Formation energy, lattice parameter a and density of crystals of space group R3 that contain oxygen, calculated values

This entry collects the formation energy, lattice parameter a and density of 7 crystals of space group R3 that contain oxygen. The values are results of SevenNet-0+D3(BJ) calculations performed with SevenNet 0.13.0. The mean atomic mass is not a result of the calculations. It follows directly from the chemical formula.

```
crystal    formation energy (eV/atom)  mean atomic mass (u)  a (Å)  density (g/cm³)
Mg2SiSnO6                       -2.50                    29  5.071            4.781
Li2TaNbO6                       -2.67                    38  5.153            5.978
Mg2HfGeO6                       -2.75                    40  5.154            6.165
Mg2TiSiO6                       -2.92                    22  4.928            3.838
Mg2ZrSiO6                       -2.95                    26  5.097            4.355
Mg2HfSiO6                       -3.02                    35  5.069            5.800
LaYAlGaO6                       -3.11                    42  5.423            6.291
```

- As a rule, the lattice parameter a and the density rise together in this table, although individual crystals may depart from this.
- Compare Mg2ZrSiO6 and Mg2HfSiO6: the lattice parameter a is larger for Mg2ZrSiO6 (5.097 Å against 5.069 Å), whereas the density of Mg2ZrSiO6 is lower (4.355 g/cm³ against 5.800 g/cm³). This does not follow the tendency.
- Down one group of the periodic table, with all other elements unchanged, the lattice parameter a does not change in a single direction: Mg2TiSiO6 4.928 Å, Mg2ZrSiO6 5.097 Å, Mg2HfSiO6 5.069 Å.
- Of the crystals listed, 4 contain silicon. Their mean lattice parameter a is 5.041 Å, compared with 5.243 Å for the others.